### Band gaps in crystals that contain oxygen

We calculated the band gaps of 15 crystals that contain oxygen. The method was WC. The program was FLEUR MaX-R8.1. The results are collected in the table below. Keep in mind how the structures were prepared. They were relaxed earlier with r2SCAN. Note the mean atomic mass in the table. It depends only on the formula and is not a calculation result.

```json
[
  {"crystal": "LuYO3 (R-3c)", "mean atomic mass (u)": 62.37, "band gap (eV)": 3.0},
  {"crystal": "ZrHfPb2O6 (Fm-3m)", "mean atomic mass (u)": 78.01, "band gap (eV)": 2.3},
  {"crystal": "SiGe3O8 (C2/m)", "mean atomic mass (u)": 31.16, "band gap (eV)": 2.3},
  {"crystal": "ZrTi3O8 (P2/m)", "mean atomic mass (u)": 30.23, "band gap (eV)": 2.0},
  {"crystal": "K3LiO2 (Pn-3m)", "mean atomic mass (u)": 26.04, "band gap (eV)": 1.6},
  {"crystal": "TaHO2 (P4/mmm)", "mean atomic mass (u)": 53.49, "band gap (eV)": 1.3},
  {"crystal": "HfSnO4 (P4/mmm)", "mean atomic mass (u)": 60.20, "band gap (eV)": 0.8},
  {"crystal": "Cu2O (Pn-3m)", "mean atomic mass (u)": 47.70, "band gap (eV)": 0.5},
  {"crystal": "Zn3CdO4 (Cm)", "mean atomic mass (u)": 46.57, "band gap (eV)": 0.3},
  {"crystal": "NbPb2O4 (I4/mmm)", "mean atomic mass (u)": 81.61, "band gap (eV)": 0.0},
  {"crystal": "Sr2TaFeO6 (P4/mmm)", "mean atomic mass (u)": 50.80, "band gap (eV)": 0.0},
  {"crystal": "HfVO4 (R-3m)", "mean atomic mass (u)": 48.90, "band gap (eV)": 0.0},
  {"crystal": "HfTiW2O8 (Cmmm)", "mean atomic mass (u)": 60.17, "band gap (eV)": 0.0},
  {"crystal": "MgCd3O4 (Cmmm)", "mean atomic mass (u)": 53.19, "band gap (eV)": 0.0},
  {"crystal": "CaCuO2 (P4/mmm)", "mean atomic mass (u)": 33.91, "band gap (eV)": 0.0}
]
```

TaHO2 and MgCd3O4 make an instructive pair. The mean atomic mass is 53.49 u for TaHO2 and 53.19 u for MgCd3O4. The band gap, however, is 1.3 eV for TaHO2 and 0.0 eV for MgCd3O4. Sorting the crystals by mean atomic mass does not sort them by band gap. No clear link between the two appears here.